For 10 crystals of four elements, the following table gives the band gaps. These values come from calculations with optB88-vdW, carried out in VASP. The structures used here were not relaxed with the same method but had been relaxed beforehand with rVV10. The mean atomic mass given in the table is not a result of the calculations but follows directly from the chemical formula.

```
crystal     structure  mean atomic mass (u)  band gap (eV)
W3MoSe2S6        P3m1                    83          0.387
MgHfGe2O5        P3m1                    48          0.823
YPbI2N          P-6m2                   113          0.000
VW3Se2S6         P3m1                    79          0.000
GeBiSbTe4         R3m                   131          0.341
SnSb2Te3S          Cm                   111          0.000
YPbAsI2         P-6m2                   125          0.694
MgCd3Sn2O6       P4mm                    58          0.000
SiPbTeC           R3m                    94          0.159
Ti3WTe3Se5       P3m1                    92          0.000
```

In this table, the mean atomic mass and the band gap show no clear relation to each other.